### Results for point defects in crystals that contain scandium: distance to the site's neighbours, change in volume per atom and maximum gap near the Fermi level

The table lists 12 point defects in crystals that contain scandium with their distance to the site's neighbours, change in volume per atom and maximum gap near the Fermi level. We calculated these values with PBEsol, using Quantum ESPRESSO 7.5.

```
crystal,crystal structure,defect,mean distance to neighbours (Å),change in volume (%),max. gap near the Fermi level (eV)
ScInO3,R-3,16.7% Cl,2.8465,18.9,2.0
Sc2AlIn3N6,P3m1,16.7% Hg,2.8187,5.3,0.6
Sc3InN4,R-3m,"S-doped, cell of 32 atoms",2.4470,3.2,0.5
ScGaCu2O4,P-3m1,"In-doped, cell of 32 atoms",2.1593,2.7,1.0
Sc2O3,P-3m1,16.7% N,2.3861,1.3,2.7
ScIn5N6,R3,"O-doped, cell of 24 atoms",2.2004,0.9,0.2
ScInN2,R-3m,"14.3% Zr, +1.2% biaxial strain in the (0001) plane",2.2470,0.8,1.9
Y3ScO6,P3m1,"N-doped, cell of 30 atoms",2.2380,0.6,2.8
ScGaInN3,P3m1,"Zn-doped, cell of 24 atoms",2.2212,0.4,1.4
Sc2ZnO4,R3m,"Hf-doped, cell of 28 atoms",2.1434,0.1,2.8
Y2Sc5InN8,C222,10% Ti,2.1837,-1.2,0.4
Sc4InN5,I4/m,"Al-doped, cell of 40 atoms",2.1680,-1.7,0.8
```

No systematic dependence of the maximum gap near the Fermi level on the change in volume per atom appears in these data. We separate the 5 crystals that contain oxygen from the rest. Their mean maximum gap near the Fermi level is 2.3 eV, against 0.8 eV for the others.